The maximum zone-centre phonon frequency without LO shift and density of states near the Fermi level in this table come from HSE06 calculations in the unnamed code and cover 8 crystals that contain aluminium.

| crystal | max. phonon at Γ, no LO shift (cm⁻¹) | DOS within 0.2 eV of the Fermi level (states/eV per atom) |
|---|---|---|
| AlWS4 (Cmmm) | 448.8 | 0.44 |
| Al5Mo (R32) | 411.8 | 0.22 |
| Al5Ni (C2/m) | 377.2 | 0.32 |
| Al2W3Mo3 (R32) | 359.8 | 0.36 |
| AlFeCo2 (Heusler) | 349.6 | 0.39 |
| LaAlGa (P-6m2) | 334.6 | 0.43 |
| Ti2AlW (P4/mmm) | 318.4 | 0.40 |
| BaAl2AuGe (I4mm) | 283.7 | 0.27 |

Maximum zone-centre phonon frequency without LO shift ranges from 283.7 cm⁻¹ for BaAl2AuGe up to 448.8 cm⁻¹ for AlWS4. Knowing the density of states near the Fermi level of a crystal here tells you little about its maximum zone-centre phonon frequency without LO shift.